In this example we look at 6 aluminium vacancies. For each of them the table gives the maximum atomic spin moment and gap between filled and empty levels, all calculated with PBEsol using GPAW 26.7.0. The geometry of each crystal was taken from a previous relaxation, which used PBE as its method.

| crystal | crystal structure | defect | max. spin moment of an atom (μB) | gap between filled and empty levels (eV) |
|---|---|---|---|---|
| Al2CS | R3m | Al vacancy (3-fold site), −2% biaxial strain in the (0001) plane, cell of 27 atoms | 0.096 | 0.00 |
| Al2GaP3 | Cm | Al vacancy (site 4 of 4), cell of 23 atoms | 0.182 | 0.07 |
| Al3GaO6 | R3 | Al vacancy (site 3 of 3), cell of 69 atoms | 0.232 | 0.00 |
| InAlN2 | I-42d | Al vacancy, cell of 31 atoms | 0.238 | 0.20 |
| Al2GaN3 | P3m1 | Al vacancy (site 2 of 4), cell of 47 atoms | 0.239 | 0.09 |
| YAl3O6 | C2/m | Al vacancy (5-fold site), cell of 29 atoms | 0.637 | 0.12 |

The gap between filled and empty levels and the maximum atomic spin moment generally go up together here: where the gap between filled and empty levels is larger, the maximum atomic spin moment is usually larger too. An exception can be found in the Al vacancy in Al2GaP3 and the Al vacancy in Al3GaO6. With 0.07 eV, the Al vacancy in Al2GaP3 has a larger gap between filled and empty levels than the Al vacancy in Al3GaO6 with 0.00 eV, yet its maximum atomic spin moment (0.182 μB) is smaller than the maximum atomic spin moment of the Al vacancy in Al3GaO6 (0.232 μB).